Listed below are gap between filled and empty levels and maximum atomic spin moment of 14 point defects in crystals that contain titanium. Every value was calculated with HSEsol using VASP 6.6.1. All structures come from an earlier relaxation with r2SCAN, a different method.

| crystal | crystal structure | defect | gap between filled and empty levels (eV) | max. spin moment of an atom (μB) |
|---|---|---|---|---|
| ZrTiO4 | P2/c | Y-doped, cell of 24 atoms | 0.000 | 0.1 |
| Ti2GaCuO6 | R3 | Pd-doped, cell of 40 atoms | 1.464 | 0.8 |
| ZrTiP2Cl2 | – | Bi-doped, sheet, cell of 36 atoms | 0.672 | 0.2 |
| ThTi2O6 | C2/c | H interstitial, cell of 37 atoms | 1.429 | 0.4 |
| Ti2SnPbO6 | P4mm | 16.7% F | 1.465 | 0.9 |
| SrCaTi2O6 | I-42m | Ti vacancy, cell of 39 atoms | 0.326 | 0.4 |
| TiO2 | Fd-3m | Ga-doped, cell of 24 atoms | 0.000 | 0.1 |
| SrTiO3 | I4/mcm | Na-doped, cell of 40 atoms | 0.000 | 0.4 |
| HfTi3O8 | C222 | O vacancy (site 1 of 3), cell of 35 atoms | 0.741 | 0.0 |
| Zr2HfTiO8 | I-4 | Zr vacancy (4-fold site), cell of 23 atoms | 1.450 | 0.6 |
| PbTiO3 | P4mm | Rh-doped, cell of 40 atoms | 2.081 | 0.8 |
| Sr2ZrTiO6 | I4/m | Ti-on-Sr antisite, cell of 30 atoms | 0.710 | 0.9 |
| HfTiO4 | Pmc2_1 | Hf interstitial, cell of 25 atoms | 0.790 | 0.7 |
| SrTi2PbO6 | Pmm2 | 8.33% N | 1.242 | 0.5 |

The maximum atomic spin moment and the gap between filled and empty levels tend to rise together: a crystal whose maximum atomic spin moment is larger usually has a larger gap between filled and empty levels. Against the trend, the gap between filled and empty levels of Na-doped SrTiO3 (0.000 eV) is smaller than that of the O vacancy in HfTi3O8 (0.741 eV), even though the maximum atomic spin moment of Na-doped SrTiO3 is larger, 0.4 μB against 0.0 μB. For the 3 crystals that contain lead, the mean gap between filled and empty levels comes to 1.596 eV. The other crystals give a mean of 0.689 eV.